# Crystals that contain phosphorus: density and band gap

For 12 crystals that contain phosphorus, the density and band gap were obtained from r2SCAN calculations carried out with VASP, and the results are collected in the following table. The mean atomic mass is not a result of the calculations but follows directly from the chemical formula.

\begin{tabular}{lrrrr}
\hline
crystal & structure & mean atomic mass (u) & density (g/cm³) & band gap (eV) \\
\hline
Hg2PCl & P3m1 & 116.90 & 6.7 & 0.000 \\
Ta2WMoP4 & P3m1 & 95.70 & 10.5 & 0.000 \\
In4Sb2PN & R3m & 93.47 & 5.6 & 0.000 \\
Cd2PCl & P3m1 & 72.81 & 4.3 & 0.000 \\
Ga3InAs3P & Pm & 72.47 & 5.1 & 0.806 \\
Al4Sb3P & P-4m2 & 63.02 & 3.9 & 1.126 \\
Al2In2SbP3 & Amm2 & 62.29 & 4.1 & 0.977 \\
AlGa3SbP3 & Pmm2 & 56.35 & 4.2 & 1.036 \\
Al2InAsP2 & I-4m2 & 50.94 & 3.7 & 1.843 \\
Ga8P3N5 & P3m1 & 45.05 & 5.2 & 0.000 \\
NaPC & Pmmn & 21.99 & 1.6 & 2.383 \\
LiBeP & P4/nmm & 15.64 & 2.0 & 1.528 \\
\hline
\end{tabular}

A higher density is usually accompanied by a smaller band gap in this table. Not every crystal fits. Ga3InAs3P has a higher density than Cd2PCl (5.1 g/cm³ against 4.3 g/cm³), but a larger band gap (0.806 eV against 0.000 eV).